Crystals that contain silicon: minimum direct gap and formation energy

For 19 crystals that contain silicon, the table gives the minimum direct gap and formation energy that PBE+D3(BJ) calculations in SIESTA yield. The mean atomic mass in the table follows from the formula rather than from the calculations.

| crystal | structure | minimum direct gap (eV) | formation energy (eV/atom) | mean atomic mass (u) |
|---|---|---|---|---|
| SiPbC2 | P3m1 | 0.39 | 0.9099 | 64.8 |
| SiSnC2 | P3m1 | 2.16 | 0.4440 | 42.7 |
| SiSnC2 | P6_3mc | 2.41 | 0.4225 | 42.7 |
| Si3PbC4 | Pmm2 | 1.10 | 0.2699 | 42.4 |
| GeSiC2 | P3m1 | 3.07 | 0.0965 | 31.2 |
| Si2GeSn3N8 | Pm | 1.08 | -0.2846 | 42.6 |
| SiC | P3m1 | 2.86 | -0.2889 | 20.0 |
| SiC | zinc blende | 4.55 | -0.2902 | 20.0 |
| MgSiP2 | Pna2_1 | 1.87 | -0.4055 | 28.6 |
| SiS2 | I-42d | 2.73 | -0.8631 | 30.7 |
| AlAgSi2N4 | I-4 | 2.78 | -0.9632 | 30.9 |
| Hg6Si2O7 | C2/m | 1.06 | -1.2764 | 91.4 |
| LiAlSi2N4 | I-4 | 3.59 | -1.4119 | 18.3 |
| MgSiN2 | Pna2_1 | 4.62 | -1.4375 | 20.1 |
| SiP2O7 | P2_1/c | 4.82 | -2.1139 | 20.2 |
| SiP2O7 | P6_3/m | 5.72 | -2.1349 | 20.2 |
| Na2BeSiO4 | Pc | 4.83 | -2.5087 | 18.4 |
| KAgSiF6 | F-43m | 3.38 | -2.6429 | 32.1 |
| CaCdSi2O6 | C2/c | 3.77 | -2.6638 | 30.5 |

The formation energy ranges from -2.6638 eV/atom for CaCdSi2O6 to 0.9099 eV/atom for SiPbC2. In most cases, a crystal with a higher formation energy shows a smaller minimum direct gap.

GeSiC2 runs against this tendency: its formation energy is higher than that of Hg6Si2O7 (0.0965 eV/atom against -1.2764 eV/atom), yet its minimum direct gap is larger (3.07 eV against 1.06 eV). Compare MgSiN2 with KAgSiF6 as well. Here the higher formation energy belongs to MgSiN2 (-1.4375 eV/atom, while KAgSiF6 has -2.6429 eV/atom), and still MgSiN2 shows a larger minimum direct gap, namely 4.62 eV against 3.38 eV.